### Mean nearest-neighbour distance and density for crystals of the CsCl type

Below are mean nearest-neighbour distance and density for 10 crystals of the CsCl type. The values were computed with PBEsol, using Quantum ESPRESSO 7.5. Mean atomic masses are taken from the formulas, not from the calculations.

```
crystal  mean atomic mass (u)  mean nearest-neighbour distance (Å)  density (g/cm³)
ScIr                      119                                2.761           12.152
CoAg                       83                                2.609           10.127
NiCu                       61                                2.413            9.388
ZrPd                       99                                2.865            9.067
CrFe                       54                                2.415            8.253
MgRh                       64                                2.672            7.195
YAs                        82                                3.056            6.192
MgIn                       70                                3.089            5.089
LiBr                       43                                3.000            3.469
KLi                        23                                3.852            0.869
```

In most cases, the higher the density, the smaller the mean nearest-neighbour distance. Compare ScIr and CrFe: density 12.152 g/cm³ against 8.253 g/cm³, mean nearest-neighbour distance 2.761 Å against 2.415 Å. Here the higher density comes with a mean nearest-neighbour distance that is larger. The largest mean nearest-neighbour distance belongs to KLi, at 3.852 Å. The smallest belongs to NiCu, at 2.413 Å.